# Computed Fermi velocity and density of states near the Fermi level for a set of crystals of space group P-6m2

The Fermi velocity and density of states near the Fermi level in this table belong to 6 crystals of space group P-6m2 and result from calculations with LDA in FLEUR. You start from structures that were already relaxed with rev-vdW-DF2. You do not need a calculation for the mean atomic mass, since the formula already gives it.

\begin{tabular}{lrrr}
\hline
crystal & mean Fermi velocity (×10⁵ m/s) & DOS within 0.2 eV of the Fermi level (states/eV per atom) & mean atomic mass (u) \\
\hline
SiPb2C & 5.18 & 0.689 & 113.62 \\
AlP & 4.21 & 0.177 & 28.98 \\
FeBN2 & 3.25 & 0.416 & 23.67 \\
FeBPN & 2.93 & 0.631 & 27.91 \\
RuBPN & 3.03 & 0.551 & 39.22 \\
BeSiAs2 & 6.83 & 0.498 & 46.74 \\
\hline
\end{tabular}

Of all entries, BeSiAs2 shows the highest Fermi velocity (6.83 ×10⁵ m/s) and FeBPN the lowest (2.93 ×10⁵ m/s). You can see a tendency for the mean atomic mass to be higher where the Fermi velocity is higher. AlP does not fit this tendency: its Fermi velocity is higher than that of RuBPN (4.21 ×10⁵ m/s against 3.03 ×10⁵ m/s), yet its mean atomic mass is lower, 28.98 u against 39.22 u.